Calculated work function, surface energy and mean nearest-neighbour distance of films that contain silicon

This table collects the calculated work function, surface energy and mean nearest-neighbour distance of 17 films that contain silicon. VASP serves for all calculations, which use PBE.

| crystal | crystal structure | film | work function (eV) | surface energy (J/m²) | mean nearest-neighbour distance (Å) |
|---|---|---|---|---|---|
| CaSi(001) | Cmcm | 11.7 Å | 3.3 | 0.76 | 2.7476 |
| LiYAlSi2(100) | Imm2 | 8.1 Å | 3.8 | 0.98 | 2.6067 |
| Ti2PdPtSi2(100) | Pmn2_1 | 3.8 Å | 4.5 | 1.98 | 2.5052 |
| HfSi2(001) | Cmcm | 3.7 Å | 4.3 | 1.59 | 2.4996 |
| HfTiSi3Ge(100) | C2 | 4.3 Å | 4.2 | 1.40 | 2.4828 |
| TiPdSi2(010) | P2_1/m | 3.5 Å | 4.6 | 1.33 | 2.4568 |
| TiPtSi2(100) | Pmn2_1 | 7.1 Å | 3.8 | 1.28 | 2.4273 |
| Pd5PtSi3(010) | Amm2 | 5.6 Å | 4.7 | 1.42 | 2.3951 |
| CoPdSiGe(110) | P4mm | 9.3 Å | 4.7 | 0.85 | 2.3731 |
| TiNiSi(010) | Pnma | 3.7 Å | 4.4 | 2.22 | 2.3520 |
| NiRuSi2(010) | Pmn2_1 | 10.9 Å | 4.6 | 2.66 | 2.3363 |
| NiIrSi2(100) | Pmn2_1 | 7.0 Å | 4.9 | 1.98 | 2.3079 |
| CoSi(001) | P2_13 | 6.6 Å | 4.6 | 1.90 | 2.3061 |
| CoNiSiGe(100) | P2_1 | 9.2 Å | 4.7 | 1.13 | 2.3034 |
| CoNi2Si6(11-20) | P-3m1 | 3.8 Å | 4.6 | 1.37 | 2.3031 |
| CoIrSi4(11-20) | R-3m | 3.9 Å | 4.8 | 1.40 | 2.2930 |
| CoNiSi(110) | half-Heusler | 5.7 Å | 4.7 | 1.64 | 2.2883 |

A larger mean nearest-neighbour distance mostly goes with a smaller work function in this set. One exception is Ti2PdPtSi2(100): its mean nearest-neighbour distance is larger than that of TiPtSi2(100) (2.5052 Å against 2.4273 Å), yet its work function is larger (4.5 eV against 3.8 eV). The trend also fails for Pd5PtSi3(010) relative to CoSi(001). For Pd5PtSi3(010) we obtain a mean nearest-neighbour distance of 2.3951 Å and a work function of 4.7 eV, and for CoSi(001) the values are 2.3061 Å and 4.6 eV. Thus Pd5PtSi3(010) has the larger mean nearest-neighbour distance but the larger work function.